# Table of refractive index at 589 nm, formation energy and lattice parameter a for crystals of space group Pm-3m

The values below were calculated, not measured. They cover refractive index at 589 nm, formation energy and lattice parameter a for 6 crystals of space group Pm-3m and were obtained with r2SCAN in VASP. The mean atomic mass was derived from the formula alone.

| crystal | refractive index at 589 nm | formation energy (eV/atom) | mean atomic mass (u) | a (Å) |
|---|---|---|---|---|
| ZnPb3Se4 | 4.18 | -0.521 | 125.4 | 6.0146 |
| Zn3PbSe4 | 4.35 | -0.422 | 89.9 | 5.5715 |
| Ca3SnO | 2.98 | -1.815 | 51.0 | 4.8287 |
| Ca3SiO | 2.93 | -1.638 | 32.9 | 4.7071 |
| Zr3VN4 | 1.03 | -1.805 | 47.6 | 4.5263 |
| ZrV3N4 | 0.94 | -1.260 | 37.5 | 4.2624 |

Of the crystals listed, Zn3PbSe4 had the highest refractive index at 589 nm, 4.35, and ZrV3N4 the lowest refractive index at 589 nm, 0.94. On the whole, a higher refractive index at 589 nm went with a larger lattice parameter a in this table. Against this tendency, Zn3PbSe4 had a higher refractive index at 589 nm than ZnPb3Se4 (4.35 and 4.18) but a smaller lattice parameter a (5.5715 Å and 6.0146 Å).